### Films that contain oxygen compared by net spin moment per atom and ionisation energy

We calculated the net spin moment per atom and ionisation energy of 6 films that contain oxygen with r2SCAN. The calculations used the unnamed code. The table gives the results.

| crystal | crystal structure | film | net moment per atom (μB) | ionisation energy (eV) |
|---|---|---|---|---|
| LaGdO3(11-20) | – | 7 Å, La at the surface | 1.400 | 3.73 |
| TiCoO3(0001) | R-3 | 14.0 Å | 0.600 | 4.52 |
| TiRuO4(010) | Cmmm | 6.6 Å | 0.333 | 5.74 |
| La2MgMnO6(11-20) | R-3 | 8.2 Å | 0.300 | 6.00 |
| CoAs2O6(11-20) | P-31m | 7.2 Å | 0.333 | 6.68 |
| Zn2CuAs2O8(001) | P-1 | 18.8 Å | 0.077 | 7.63 |

For ionisation energy, Zn2CuAs2O8(001) stands at the top with 7.63 eV. LaGdO3(11-20) stands at the bottom with 3.73 eV. Net spin moment per atom and ionisation energy mostly run in opposite directions. A larger net spin moment per atom usually comes with a lower ionisation energy. An exception is CoAs2O6(11-20). Its net spin moment per atom of 0.333 μB is larger than the 0.300 μB of La2MgMnO6(11-20). Its ionisation energy of 6.68 eV is higher than the 6.00 eV of La2MgMnO6(11-20).